Calculated band gap, density and mean nearest-neighbour distance are given for 16 crystals of space group P-4m2. The calculations used LAK and were run in VASP 6.6.1. Mean atomic masses in the table are derived from the formulae, not from the calculations.

```
crystal     band gap (eV)  density (g/cm³)  mean atomic mass (u)  mean nearest-neighbour distance (Å)
GaBP2                1.10              3.7                  35.6                                2.133
NaLi2AgS2            2.49              3.0                  34.8                                2.648
In2AsP               0.76              4.9                  83.9                                2.623
Na2MgS2              3.63              1.9                  26.9                                2.620
Li4AlGaRh2           0.00              5.0                  41.3                                2.586
Ga3InP4              2.04              4.2                  56.0                                2.421
MgCdS2               2.88              3.4                  50.2                                2.488
NbW7                 0.00             17.2                 172.5                                2.624
Al2AsN               0.00              3.7                  35.7                                2.104
NiPd2RuGe2           0.00              9.4                  86.3                                2.457
Si7Sn                0.79              3.0                  39.4                                2.409
Si7C                 0.27              2.5                  26.1                                2.230
InBP2                0.91              4.2                  46.9                                2.203
InAsN2               0.00              5.9                  54.4                                2.131
AlBP2                1.42              2.6                  24.9                                2.133
Hg2TeSe              0.00              7.3                 151.9                                2.800
```

A larger band gap mostly goes with a lower density in this set. Ga3InP4 and Si7C do not follow this tendency. Ga3InP4 has the larger band gap (2.04 eV against 0.27 eV), but its density (4.2 g/cm³) is higher than that of Si7C (2.5 g/cm³). Averaged over the 3 crystals that contain sulfur, the band gap is 3.00 eV, against 0.56 eV for the remaining crystals. The band gap decreases steadily along the series AlBP2 1.42 eV, GaBP2 1.10 eV, InBP2 0.91 eV.